How crystals of four elements compare in maximum atomic spin moments

For 11 crystals of four elements, we calculate the maximum atomic spin moments with r2SCAN, running the calculations in VASP, and collect the results in the table below. The structures come from an earlier relaxation with PBE+U. One column, the mean atomic mass, stands apart: the formula determines it, not the calculations.

```
crystal                mean atomic mass (u)  max. spin moment of an atom (μB)
Rb5FeCo2O6 (I-42d)                    49.79                              3.82
Cs4MnCo3F12 (C2/m)                    49.57                              4.60
LaMnTeO6 (Cc)                         46.38                              3.74
BaNi2AgF7 (Imma)                      45.05                              1.76
Sr2VRhO6 (Fm-3m)                      42.51                              0.00
CsRb2Mn2F9 (P6_3/mmc)                 41.76                              3.77
Rb3MnZn2F9 (P6_3/mmc)                 40.87                              4.62
MgCrAg2F7 (Imma)                      38.64                              2.88
BaFeNiF7 (C2)                         38.49                              4.26
Ca4MnRuO8 (P4/mmm)                    31.74                              3.01
NaMnPO4 (Pnma)                        24.70                              4.58
```

The largest maximum atomic spin moment belongs to Rb3MnZn2F9 (4.62 μB) and the smallest to Sr2VRhO6 (0.00 μB). We find no obvious pattern linking the maximum atomic spin moment to the mean atomic mass across the table. The mean maximum atomic spin moment reaches 4.05 μB in the 6 crystals that contain manganese and 2.54 μB in the remaining crystals. Similar maximum atomic spin moments do not guarantee similar mean atomic masses. Rb3MnZn2F9 has 4.62 μB and 40.87 u, while NaMnPO4 has 4.58 μB and 24.70 u.